Crystals of two elements and their computed Fermi velocities

For 15 crystals of two elements, we calculated Fermi velocities with PBE+SOC as implemented in VASP, and the results are collected below. Unlike the other columns, the mean atomic mass needs no calculation, since the formula fixes it.

```
crystal             mean atomic mass (u)  mean Fermi velocity (×10⁵ m/s)
TaW2 (I4/mmm)                     182.88                            7.18
InAu3 (Cu3Au type)                176.43                           11.39
YBi (rock salt)                   148.94                            6.78
LaSn3 (Cu3Au type)                123.76                            5.48
WN (WC type)                       98.92                            6.48
WC (WC type)                       97.93                            4.70
TaC (WC type)                      96.48                            3.71
AlRh (CsCl type)                   64.95                            5.40
TiGa3 (I4/mmm)                     64.26                            5.38
MoC (WC type)                      53.98                            5.47
AlCu (CsCl type)                   45.26                            9.01
AlCo (CsCl type)                   42.96                            3.07
AlNi (CsCl type)                   42.84                            7.22
YB2 (P6/mmm)                       36.84                            6.04
ScB2 (P6/mmm)                      22.19                            5.99
```

The highest Fermi velocity in the table belongs to InAu3 (11.39 ×10⁵ m/s), the lowest to AlCo (3.07 ×10⁵ m/s). The mean atomic mass and the Fermi velocity appear to vary independently across this table. Among the crystals that contain carbon, 3 in number, the mean Fermi velocity is 4.63 ×10⁵ m/s. For the other crystals it is 6.62 ×10⁵ m/s.